**Computed density of states near the Fermi level and volume per atom across crystals of space group P4mm that contain cobalt**

This table covers 6 crystals of space group P4mm that contain cobalt. It shows density of states near the Fermi level and volume per atom. Each value is an r2SCAN result from VASP 6.6.1.

| crystal | DOS within 0.2 eV of the Fermi level (states/eV per atom) | volume per atom (Å³) |
|---|---|---|
| Al4CoRh2Ru | 0.26 | 12.786 |
| AlCoCuW | 0.50 | 12.656 |
| TaAlCoRu | 0.50 | 13.804 |
| FeCoNiPt | 0.54 | 12.543 |
| TiAlCoCu | 0.64 | 12.774 |
| Ti2Al3Co | 0.76 | 14.536 |

Compare density of states near the Fermi level with volume per atom. No clear pattern emerges in this table. At the top of the range is Ti2Al3Co, with the largest volume per atom: 14.536 Å³. At the bottom is FeCoNiPt, with 12.543 Å³.